# Mean nearest-neighbour distance and density of states near the Fermi level of films that contain niobium

This table holds the calculated mean nearest-neighbour distance and density of states near the Fermi level of 12 films that contain niobium. The calculations were done in VASP at the PBEsol level.

```
crystal	crystal structure	film	mean nearest-neighbour distance (Å)	DOS within 0.2 eV of the Fermi level (states/eV per atom)
Ta2Nb3B5(001)	–	8 Å, Ta at the surface	2.0671	0.3
NbWSi4(001)	I4_1/amd	16.0 Å	2.5734	0.4
TaNbC2(11-20)	R-3m	9.4 Å	2.1565	0.4
Hf2NbN3(001)	Cmcm	8.9 Å	2.1695	0.4
TaNbVC3(010)	Imm2	8.7 Å	2.0761	0.5
NbInNi2(110)	P4/mmm	6.6 Å	2.5410	0.5
NbMoAs2(11-20)	P-6m2	6.3 Å	2.4401	0.5
Nb5Te4(001)	I4/m	7.3 Å	2.7522	0.6
NbAlRu2(110)	Heusler	4.3 Å	2.5148	0.8
NbMo2(010)	Fmmm	9.0 Å	2.6883	0.8
TaNb(100)	Cmmm	9.8 Å	2.7564	0.9
TiNb(110)	I4_1/amd	6.8 Å	2.6953	1.6
```

- On the whole, a higher density of states near the Fermi level tends to come with a larger mean nearest-neighbour distance.
- This does not hold for TaNbVC3(010) and NbWSi4(001). The density of states near the Fermi level of TaNbVC3(010) is higher (0.5 states/eV per atom against 0.4 states/eV per atom), but its mean nearest-neighbour distance of 2.0761 Å is smaller than the 2.5734 Å of NbWSi4(001).
- The largest mean nearest-neighbour distance in the table belongs to TaNb(100), with 2.7564 Å, and the smallest to Ta2Nb3B5(001), with 2.0671 Å.